### Table of Young's modulus and longitudinal speed of sound for crystals of space group Pmmm

The values in this table are Young's modulus and longitudinal speed of sound for 12 crystals of space group Pmmm, calculated in LAMMPS at the EAM level.

```
crystal    Young's modulus (GPa)  longitudinal speed of sound (km/s)
TiTaMo2                      224                               5.470
Ta3Mo5                       263                               5.358
CoNiPdPt                     163                               4.621
Co2NiPt                      157                               4.517
Ni2PdPt                      154                               4.466
FeNi2Pt                      155                               4.458
FeCo2Pt                      131                               4.325
Fe3Co3Pt2                    116                               4.251
CoCu2Pt                      142                               4.248
Fe2CoPt                      112                               4.192
Ni3Au                        114                               3.938
Ag3Pt                        115                               3.765
```

On the whole, the Young's modulus rises along with the longitudinal speed of sound: where the longitudinal speed of sound is higher, the Young's modulus is usually higher too. An example that does not fit is Fe2CoPt against Ag3Pt: 4.192 km/s against 3.765 km/s in longitudinal speed of sound, but 112 GPa against 115 GPa in Young's modulus, so the Young's modulus of Fe2CoPt is lower. The highest Young's modulus in the table belongs to Ta3Mo5 (263 GPa), and the lowest to Fe2CoPt (112 GPa). Among the crystals, 9 contain platinum. Their average Young's modulus is 138 GPa, against 200 GPa for the rest of the table.